## Calculated maximum zone-centre phonon frequency without LO shift and longitudinal speed of sound for crystals that contain zirconium

Calculated with PET-OMAD-S in UPET 0.3.1, the maximum zone-centre phonon frequency without LO shift and longitudinal speed of sound of 15 crystals that contain zirconium are collected in the table below.

```
crystal,structure,"max. phonon at Γ, no LO shift (cm⁻¹)",longitudinal speed of sound (km/s)
Zr2Ti2CN3,R3m,639,8.2
ZrNb2MoN4,P-3m1,564,7.9
Zr2HfTi3N6,C2/m,638,7.7
Zr2HfCN2,P3m1,602,6.8
ZrHf2TiN4,Cm,581,6.4
ZrTa2C3,I4/mmm,661,6.4
ZrHf2C2N,I4mm,615,6.4
ZrHf4N5,R-3m,568,6.0
PbZrO3,cubic perovskite,535,5.7
ZrSiGeC,P3m1,632,5.7
ZrRu,CsCl type,181,5.5
Zr4AlCd,P-6m2,282,4.7
ZrW2,cubic Laves,261,4.7
ZrInCu2,Heusler,191,4.6
Zr3Sn,Pm-3n,204,4.3
```

The highest longitudinal speed of sound in the table belongs to Zr2Ti2CN3, at 8.2 km/s, and the lowest to Zr3Sn, at 4.3 km/s. The maximum zone-centre phonon frequency without LO shift and the longitudinal speed of sound mostly rise together across the table. Compare ZrSiGeC with ZrNb2MoN4: the maximum zone-centre phonon frequency without LO shift is 632 cm⁻¹ against 564 cm⁻¹, while the longitudinal speed of sound is 5.7 km/s against 7.9 km/s, so ZrSiGeC has the lower longitudinal speed of sound despite the higher maximum zone-centre phonon frequency without LO shift. With almost equal maximum zone-centre phonon frequencies without LO shift of 564 cm⁻¹ and 568 cm⁻¹, the crystals ZrNb2MoN4 and ZrHf4N5 still differ in longitudinal speed of sound, at 7.9 km/s and 6.0 km/s.